# Surface energy and minimum direct gap for films that contain chlorine, as calculated

We list below the surface energy and minimum direct gap of 8 films that contain chlorine. None of these numbers is measured: all come from PBE calculations run in FLEUR.

| crystal | crystal structure | film | surface energy (J/m²) | minimum direct gap (eV) |
|---|---|---|---|---|
| AgCl(001) | rock salt | 16.9 Å | 0.12 | 2.219 |
| LaCl3(0001) | P6_3/m | 8.8 Å | 0.27 | 3.638 |
| Rb2BrCl(110) | P4/mmm | 8.7 Å | 0.15 | 3.839 |
| KCl(110) | CsCl type | 10.9 Å | 0.18 | 4.270 |
| KNaCl2(11-20) | R-3m | 10.6 Å | 0.25 | 4.316 |
| NaCl(110) | rock salt | 4.0 Å | 0.27 | 4.516 |
| Na2ClF(110) | P4/mmm | 13.3 Å | 0.03 | 4.994 |
| LiCl(110) | rock salt | 3.6 Å | 0.20 | 5.317 |

The minimum direct gap ranges from 2.219 eV for AgCl(001) up to 5.317 eV for LiCl(110). Knowing the minimum direct gap of a crystal in this table tells us little about its surface energy.